# Computed minimum direct gap, transverse speed of sound and elastic constant C44 across crystals that contain phosphorus

The table lists minimum direct gap, transverse speed of sound and elastic constant C44 for 10 crystals that contain phosphorus. All values were calculated with r2SCAN+D3(BJ) in GPAW 26.7.0.

```
crystal	structure	minimum direct gap (eV)	transverse speed of sound (km/s)	C44 (GPa)
BP	zinc blende	3.61	7.67	201.3
BP	wurtzite	2.90	7.68	145.5
AlGa2P3	I-4m2	2.11	3.94	69.8
AlBP2	R3m	1.85	5.49	68.1
LiZnP	half-Heusler	2.30	3.99	65.2
InP	zinc blende	1.10	2.70	46.8
GaP	wurtzite	1.78	3.68	45.5
Al3BAs2P2	P3m1	0.98	4.04	42.4
InP	wurtzite	1.18	2.68	28.3
NaSnP	P6_3mc	1.66	2.49	16.7
```

Look at elastic constant C44 and minimum direct gap side by side. A higher elastic constant C44 usually comes with a larger minimum direct gap. Take InP (zinc blende) and NaSnP. InP (zinc blende) has the higher elastic constant C44, 46.8 GPa against 16.7 GPa. But its minimum direct gap is smaller, 1.10 eV against 1.66 eV. The 4 crystals that contain boron have a mean elastic constant C44 of 114.3 GPa. The others average 45.4 GPa.